**Computed minimum direct gaps of selected crystals that contain nitrogen**

Listed here are 13 crystals that contain nitrogen with their minimum direct gaps. The values were calculated with PBEsol, using GPAW 26.7.0. The crystal structures had previously been relaxed with LDA. Mean atomic masses are derived from the formulae, not from the calculations.

```
crystal     structure  minimum direct gap (eV)  mean atomic mass (u)
LiNO3            R-3c                      3.6                    14
ScAl5N6            R3                      4.0                    22
Sc5InN6         P-3m1                      1.2                    35
GaNO4          P3_121                      4.5                    25
H4NF           P6_3mc                      6.9                     6
RbKH4N2            Pm                      2.3                    20
Sc2InN3         P-3m1                      1.0                    41
ScN          P6_3/mmc                      1.0                    29
Sc2AlIn3N6       P31m                      1.5                    45
Li5InTeN2      P4/mmm                      0.9                    34
ScAlN2           R-3m                      2.5                    25
Hf2GeN4        P2_1/m                      1.6                    69
Mg2SiGeN4          Pc                      3.8                    26
```

As a rule, though not without exceptions, the crystals whose mean atomic mass is higher have the smaller minimum direct gap. Compared with Li5InTeN2, Hf2GeN4 has the higher mean atomic mass (69 u against 34 u) and yet the larger minimum direct gap (1.6 eV against 0.9 eV). At one end of the range stands H4NF, with a minimum direct gap of 6.9 eV. At the other stands Li5InTeN2, with 0.9 eV. A mean minimum direct gap of 1.1 eV is found for the 4 crystals that contain indium, and one of 3.4 eV for the remainder.